Table of density, minimum direct gap and volume per atom: crystals that contain antimony

This page collects calculated values of density, minimum direct gap and volume per atom for 18 crystals that contain antimony. All calculations were carried out in VASP with LAK.

```
crystal            density (g/cm³)  minimum direct gap (eV)  volume per atom (Å³)
Ca2BiSbO6 (C2/m)             5.928                      3.6                  14.2
K3SbS4 (I-43m)               2.634                      2.9                  28.9
IrSbS (P2_13)                9.799                      2.1                  19.5
YSb (zinc blende)            3.995                      1.9                  43.8
IrSbTe (P2_13)              10.511                      1.4                  23.3
Al2SbAs (R3m)                3.844                      1.0                  27.1
SbO2 (C2/c)                  6.473                      3.0                  13.1
Ba2BiSbO6 (C2/m)             7.248                      3.6                  16.1
Na3Sb (P6_3/mmc)             2.716                      1.2                  29.2
AlSb (wurtzite)              4.012                      1.4                  30.8
AlGa3Sb4 (Cm)                4.882                      0.4                  30.7
CaSb2O6 (P-31m)              5.198                      4.1                  13.5
Sr3SbN (Pm-3m)               4.614                      0.5                  28.7
Sr3Si2Sb4 (C2/c)             4.340                      0.9                  34.3
Sr2AlSbO6 (Fm-3m)            5.855                      3.3                  11.9
SrSb2O6 (P-31m)              5.375                      4.1                  14.7
SrTaSbO6 (F-43m)             6.551                      3.9                  13.7
BaTaSbO6 (F-43m)             6.983                      3.4                  14.2
```

The volume per atom is largest for YSb and smallest for Sr2AlSbO6, with values of 43.8 Å³ and 11.9 Å³ respectively. The volumes per atom and minimum direct gaps broadly run against each other: where the volume per atom is larger, the minimum direct gap is mostly smaller. A case that does not fit is the comparison of YSb (volume per atom 43.8 Å³, minimum direct gap 1.9 eV) with Sr3SbN (volume per atom 28.7 Å³, minimum direct gap 0.5 eV), where the larger volume per atom is accompanied by a larger minimum direct gap. A further exception is SrSb2O6 compared with Sr2AlSbO6: the volume per atom of SrSb2O6 is larger (14.7 Å³ against 11.9 Å³), yet its minimum direct gap is larger (4.1 eV against 3.3 eV). Averaged over the 8 crystals that contain oxygen, the volume per atom is 13.9 Å³. The remaining crystals average 29.6 Å³.